For 9 crystals of three elements I computed Fermi velocity and density of states near the Fermi level at the vdW-DF level in SIESTA. The table gives the values. The geometries had been relaxed with PBEsol before I ran these calculations. The mean atomic mass is not a result of the calculations. It follows directly from the formula.

| crystal | structure | mean atomic mass (u) | mean Fermi velocity (×10⁵ m/s) | DOS within 0.2 eV of the Fermi level (states/eV per atom) |
|---|---|---|---|---|
| NbSiC2 | R3m | 36 | 3.336 | 0.47 |
| Ti2ZnPd | P4/mmm | 67 | 2.578 | 1.06 |
| Ti2ZnAg | P4/mmm | 67 | 3.165 | 1.10 |
| WSiGe | I4mm | 95 | 4.957 | 0.16 |
| WMoC | P3m1 | 97 | 6.537 | 0.47 |
| ZnAgPt2 | P4/mmm | 141 | 9.752 | 0.32 |
| ZnCdPt2 | P4/mmm | 142 | 10.949 | 0.22 |
| LaZnPt2 | P4/mmm | 149 | 6.390 | 0.40 |
| ZnTlPt2 | P4/mmm | 165 | 5.345 | 0.45 |

Of all the crystals, Ti2ZnAg has the highest density of states near the Fermi level, at 1.10 states/eV per atom, and WSiGe has the lowest, at 0.16 states/eV per atom. In most cases a higher Fermi velocity goes along with a lower density of states near the Fermi level. WMoC and WSiGe are an exception. WMoC has the higher Fermi velocity (6.537 ×10⁵ m/s against 4.957 ×10⁵ m/s). Yet its density of states near the Fermi level is higher, at 0.47 states/eV per atom against 0.16 states/eV per atom. I separated the 4 crystals that contain platinum from the rest. Their mean density of states near the Fermi level is 0.35 states/eV per atom, that of the rest 0.65 states/eV per atom.